### Calculated maximum zone-centre phonon frequency without LO shift, mean nearest-neighbour distance and formation energy of crystals that contain sodium

We calculated the maximum zone-centre phonon frequency without LO shift, mean nearest-neighbour distance and formation energy of 10 crystals that contain sodium with MACE-MPA-0, using MACE, and the results are listed below.

| crystal | max. phonon at Γ, no LO shift (cm⁻¹) | mean nearest-neighbour distance (Å) | formation energy (eV/atom) |
|---|---|---|---|
| Na2SnSbCO7 (P2_1/m) | 1552.23 | 1.818 | -1.674 |
| NaTa2BiO6 (Fm-3m) | 793.94 | 2.182 | -2.332 |
| NaSbO3 (Cmcm) | 774.58 | 2.079 | -1.708 |
| NaZr2BiO6 (Amm2) | 762.90 | 2.108 | -2.683 |
| Na2Sb2SeO3 (Imm2) | 483.87 | 2.279 | -1.213 |
| NaTi2PC (P4mm) | 459.22 | 2.260 | -0.413 |
| NaLuO2 (I4_1/amd) | 427.84 | 2.244 | -3.008 |
| NaLiMn4S8 (F-43m) | 379.82 | 2.382 | -0.705 |
| Na2Li2SO (R3m) | 368.37 | 2.317 | -1.227 |
| NaAuCl2 (P3m1) | 229.13 | 2.593 | -0.920 |

If you compare pairs of crystals, the one with the larger mean nearest-neighbour distance mostly has the lower maximum zone-centre phonon frequency without LO shift. The tendency does not hold for Na2Sb2SeO3 and NaLuO2. The mean nearest-neighbour distance of Na2Sb2SeO3 is 2.279 Å and that of NaLuO2 is 2.244 Å, but the maximum zone-centre phonon frequency without LO shift of Na2Sb2SeO3 (483.87 cm⁻¹) is higher than that of NaLuO2 (427.84 cm⁻¹). The 3 crystals that contain antimony have a mean maximum zone-centre phonon frequency without LO shift of 936.89 cm⁻¹. For the others the mean is 488.75 cm⁻¹. The highest maximum zone-centre phonon frequency without LO shift in the table belongs to Na2SnSbCO7 (1552.23 cm⁻¹). The lowest maximum zone-centre phonon frequency without LO shift belongs to NaAuCl2 (229.13 cm⁻¹).